## Electron affinity, band gap and ionisation energy across films that contain germanium

The electron affinity, band gap and ionisation energy in this table came from r2SCAN calculations run in VASP, one for each of the 11 films that contain germanium.

```
crystal	crystal structure	film	electron affinity (eV)	band gap (eV)	ionisation energy (eV)
ZrGeTe4(110)	Cmc2_1	3.9 Å	3.759	1.48	5.2
Si3Ge(11-20)	R3m	11.6 Å, H-capped	3.538	1.16	4.7
Ge2TeSe(010)	Cm	10.1 Å	4.117	0.93	5.0
Si2GeN4(010)	P2_1/m	4.4 Å	5.154	0.93	6.1
Si2GeSn(11-20)	R3m	8.3 Å, H-capped	3.275	1.43	4.7
CdGeO3(11-20)	R-3c	5.3 Å	4.690	1.72	6.4
HfGeO4(010)	Cmmm	9.9 Å	5.806	1.47	7.3
Ga2GeS(110)	I-42d	11.9 Å	3.950	1.17	5.1
Sc2Ge2Te4Se(010)	Cm	11.5 Å	3.773	1.34	5.1
GePb2C(11-20)	R3m	4.0 Å	3.969	0.61	4.6
SiGe(110)	zinc blende	15.7 Å, H-capped	3.446	1.10	4.5
```

Looking down the ionisation energy column, HfGeO4(010) came out on top with 7.3 eV, while SiGe(110) was at the other end with 4.5 eV. As a tendency rather than a strict rule, the crystals with the larger electron affinities also had the higher ionisation energies. One exception was Ge2TeSe(010) against ZrGeTe4(110). Ge2TeSe(010) had the larger electron affinity (4.117 eV against 3.759 eV), yet its ionisation energy was lower, 5.0 eV against 5.2 eV. GePb2C(11-20) and Sc2Ge2Te4Se(010) broke the pattern too: GePb2C(11-20) had the larger electron affinity, 3.969 eV against 3.773 eV, yet its ionisation energy was lower, 4.6 eV against 5.1 eV.